The Poisson's ratio, bulk modulus and elastic constant C13 were calculated for 9 crystals of space group I4_1md. The method is r2SCAN. The program is VASP 6.6.1.

| crystal | Poisson's ratio | bulk modulus (GPa) | C13 (GPa) |
|---|---|---|---|
| TaS | 0.2916 | 209.9 | 146.97 |
| VS | 0.2264 | 177.0 | 96.99 |
| TaAs | 0.2699 | 188.1 | 125.98 |
| TiS | 0.2068 | 149.6 | 79.66 |
| NbN | 0.2037 | 332.0 | 146.83 |
| Ga2TeSe2 | 0.2126 | 25.8 | 11.65 |
| Ga2TeS2 | 0.2004 | 30.3 | 14.39 |
| TaP | 0.2547 | 214.9 | 137.10 |
| NbS | 0.2714 | 189.6 | 123.97 |

The bulk modulus and the elastic constant C13 tend to rise together. A higher bulk modulus mostly goes with a higher elastic constant C13. NbN is an exception. Its bulk modulus is higher than that of TaS (332.0 GPa against 209.9 GPa). But its elastic constant C13 is lower: 146.83 GPa against 146.97 GPa.